Calculations with PBE, performed in SIESTA 5.4.2, yield the density of states near the Fermi level, mean nearest-neighbour distance and work function of the 10 films that contain silver listed below.

| crystal | crystal structure | film | DOS within 0.2 eV of the Fermi level (states/eV per atom) | mean nearest-neighbour distance (Å) | work function (eV) |
|---|---|---|---|---|---|
| LiAg(110) | CsCl type | 6.7 Å | 0.3 | 2.69 | 3.4 |
| Ag3Sn(100) | Pmmn | 7.3 Å | 0.3 | 2.99 | 4.3 |
| AlAg(11-20) | WC type | 8.9 Å | 0.4 | 2.74 | 3.9 |
| Ag2Au3(001) | – | 7 Å, Ag at the surface | 0.3 | 2.85 | 3.9 |
| AgAu2(0001) | – | 7 Å, Au at the surface | 0.3 | 2.85 | 5.2 |
| AgAu(11-20) | – | 9 Å, Ag at the surface | 0.3 | 2.86 | 4.4 |
| Mg2AgAu(110) | – | 9 Å, Ag at the surface | 0.4 | 2.82 | 3.8 |
| AgIrRu2(110) | – | 8 Å, Ag at the surface | 1.3 | 2.63 | 4.7 |
| Li2Ag5(001) | C2/m | 8.6 Å | 0.3 | 2.77 | 2.6 |
| Li2Ag(11-20) | R3m | 7.4 Å | 0.4 | 2.69 | 2.4 |

The mean nearest-neighbour distance ranges from 2.63 Å for AgIrRu2(110) to 2.99 Å for Ag3Sn(100). A higher density of states near the Fermi level goes, as a rule, with a smaller mean nearest-neighbour distance. Of Mg2AgAu(110) and LiAg(110), it is Mg2AgAu(110) that has the higher density of states near the Fermi level (0.4 states/eV per atom, against 0.3 states/eV per atom for LiAg(110)). Its mean nearest-neighbour distance, however, is larger: 2.82 Å against 2.69 Å.